Calculated work function, surface energy, mean nearest-neighbour distance and density of states near the Fermi level of films that contain ruthenium

My calculations with PBE in VASP 6.6.1 gave the work function, surface energy, mean nearest-neighbour distance and density of states near the Fermi level of the 7 films that contain ruthenium shown in the table.

```
crystal          crystal structure   film  work function (eV)  surface energy (J/m²)  mean nearest-neighbour distance (Å)  DOS within 0.2 eV of the Fermi level (states/eV per atom)
RuMo(11-20)                WC type  4.2 Å                4.06                  2.603                               2.5400                                                        1.4
IrRu(11-20)                   R-3m  5.4 Å                4.82                  2.899                               2.5572                                                        1.3
Ti2RuRe(110)               Heusler  4.4 Å                4.45                  2.562                               2.5424                                                        1.2
Al2CoPtRu2(110)               P4mm  6.2 Å                4.85                  1.915                               2.4986                                                        1.0
Al2NiRu(110)                P4/mmm  6.4 Å                4.75                  1.923                               2.5179                                                        0.5
TaRuN(100)                  P4/nmm  7.6 Å                4.31                  2.489                               2.1256                                                        0.5
CoNiRuSi6(100)                Imm2  3.8 Å                4.69                  1.381                               2.3175                                                        0.5
```

At the top of the range for surface energy is IrRu(11-20) with 2.899 J/m², and at the bottom is CoNiRuSi6(100) with 1.381 J/m². As far as I can see, the surface energy tends to be higher where the density of states near the Fermi level is higher, with some exceptions. I noticed at least one case that does not fit. With 1.0 states/eV per atom, the density of states near the Fermi level of Al2CoPtRu2(110) is higher than the 0.5 states/eV per atom of TaRuN(100), but the surface energy of Al2CoPtRu2(110) is lower, at 1.915 J/m² against 2.489 J/m².